### Results for crystals of space group Pm-3n: densities

For this table we calculated the densities of 15 crystals of space group Pm-3n, using RPBE as implemented in VASP 6.6.1. The mean atomic mass is not a calculated result. It follows directly from the formula.

| crystal | mean atomic mass (u) | density (g/cm³) |
|---|---|---|
| Na | 23 | 1.0 |
| Rb | 85 | 1.4 |
| Cs | 133 | 1.7 |
| P | 31 | 3.5 |
| Sn | 119 | 6.7 |
| Zn | 65 | 6.7 |
| Cu | 64 | 8.2 |
| Mn | 55 | 8.3 |
| Mo | 96 | 9.8 |
| Tl | 204 | 10.0 |
| Pd | 106 | 10.9 |
| Ru | 101 | 11.6 |
| W | 184 | 18.4 |
| Re | 186 | 20.2 |
| Ir | 192 | 20.8 |

The highest density in this set belongs to Ir (20.8 g/cm³). The lowest belongs to Na (1.0 g/cm³). There is a general trend in the table for the mean atomic mass to be higher where the density is higher. The trend does not hold for Mn and Cs. Mn has a higher density than Cs (8.3 g/cm³ and 1.7 g/cm³). Its mean atomic mass of 55 u is still lower than the 133 u of Cs. Even with heavier atoms, Cs is less dense than Mn, since its volume per atom of 132.42 Å³ is larger than the 11.02 Å³ of Mn. The volumes come from RPBE, which usually puts them slightly above measured values. Densities are therefore slightly too low.